This table holds maximum atomic spin moment and band gap of 13 crystals that contain tin. None of it is measured. I calculated everything with PBE+U in GPAW. I relaxed all crystal structures with PBE before these calculations.

| crystal | max. spin moment of an atom (μB) | band gap (eV) |
|---|---|---|
| MnSnO3 (R3c) | 4.53 | 0.00 |
| MnCoSn2O6 (R3) | 4.52 | 0.15 |
| HfMn2SnO6 (R3) | 4.50 | 2.18 |
| TiMn2SnO6 (R3) | 4.49 | 1.65 |
| MnCu2SnO4 (I-42m) | 4.44 | 0.00 |
| MnCu2SnS4 (I-42m) | 4.39 | 0.19 |
| Mn3SnO (P-4m2) | 4.30 | 0.00 |
| NbFeSn2O6 (P4/mmm) | 4.24 | 0.36 |
| LiFeSnO4 (I-4m2) | 4.09 | 2.26 |
| Mn3SnN (P-4m2) | 3.86 | 0.00 |
| CoSnO3 (R3c) | 2.64 | 0.46 |
| CuSnF6 (R-3) | 0.80 | 0.00 |
| ZnCuSn2O6 (R3) | 0.59 | 0.00 |

In this table the maximum atomic spin moment does not follow the band gap in any clear way.